**Crystals of space group P4/mmm: calculated transverse speed of sound and shear modulus**

We compute the transverse speed of sound and shear modulus of 14 crystals of space group P4/mmm with SevenNet-0, using SevenNet, and collect the results in the table below.

| crystal | transverse speed of sound (km/s) | shear modulus (GPa) |
|---|---|---|
| NaInO | 2.3 | 25.9 |
| BeFeNi2 | 2.0 | 28.7 |
| YVRu2 | 2.0 | 32.7 |
| Al5CoNi4 | 2.7 | 44.8 |
| Al2CoCuRu2 | 2.6 | 53.9 |
| LiNiO2 | 3.6 | 62.4 |
| Ba2ZrTaO6 | 3.2 | 76.0 |
| K2NbBiO6 | 3.8 | 78.6 |
| CaSn2PbO6 | 3.4 | 80.0 |
| Sr2ScTaO6 | 3.7 | 82.4 |
| Co6WMo | 2.7 | 83.3 |
| Ba2ZrSnO6 | 3.6 | 85.2 |
| ZrTiCN | 4.7 | 133.6 |
| ScAlN2 | 5.9 | 141.9 |

The shear modulus and the transverse speed of sound follow a common trend: where the shear modulus is higher, the transverse speed of sound is usually higher too. One exception is Co6WMo: its shear modulus is higher than that of LiNiO2 (83.3 GPa against 62.4 GPa), yet its transverse speed of sound is lower (2.7 km/s against 3.6 km/s).

Another exception involves K2NbBiO6 and Ba2ZrSnO6. Here Ba2ZrSnO6 shows the higher shear modulus, 85.2 GPa against 78.6 GPa, and nevertheless a lower transverse speed of sound, 3.6 km/s against 3.8 km/s for K2NbBiO6. With 141.9 GPa, ScAlN2 reaches the highest shear modulus of the set. NaInO marks the other end with 25.9 GPa. We split the table into the 3 crystals that contain nickel and the others. Their mean shear modulus is 45.3 GPa and 79.4 GPa, respectively.